### Calculated values of maximum shift of a host atom and outward shift of the neighbours for point defects in crystals that contain germanium

The table below gives the maximum shift of a host atom and outward shift of the neighbours for 8 point defects in crystals that contain germanium. All values were obtained from Tersoff calculations carried out in LAMMPS.

```
crystal  crystal structure                                                                                                 defect  max. shift of a host atom (Å)  mean outward shift of neighbours (Å)
SiGe3                 C2/m             Si-on-Ge antisite (site 2 of 2), +0.8% biaxial strain in the (100) plane, cell of 32 atoms                            0.0                                -0.032
Si7Ge                P-43m                                            Ge-on-Si antisite (next to 1 Ge and 3 Si), cell of 32 atoms                            0.0                                 0.034
SiGe                  Pmma                           Si-on-Ge antisite, −1.2% biaxial strain in the (100) plane, cell of 32 atoms                            0.0                                -0.034
Si13Ge                  Cm                                                     Ge-on-Si antisite (site 3 of 13), cell of 42 atoms                            0.0                                 0.035
Si3Ge                 Amm2         Ge-on-Si antisite (next to 4 Si), +0.75% biaxial strain in the (11-20) plane, cell of 32 atoms                            0.0                                 0.032
SiGe2                 P3m1  Si-on-Ge antisite (next to 3 Ge and 1 Si), +4.5% biaxial strain in the (0001) plane, cell of 24 atoms                            0.0                                -0.032
Ge                I4_1/amd                                  Ge vacancy, +0.5% biaxial strain in the (001) plane, cell of 31 atoms                            0.1                                 0.142
Si5Ge3                  Cm                                                             Ge vacancy (site 2 of 3), cell of 31 atoms                            0.2                                 0.184
```

The outward shift of the neighbours ranges from -0.034 Å for the Si-on-Ge antisite in SiGe to 0.184 Å for the Ge vacancy in Si5Ge3. A larger maximum shift of a host atom is, for most of the crystals, accompanied by a larger outward shift of the neighbours.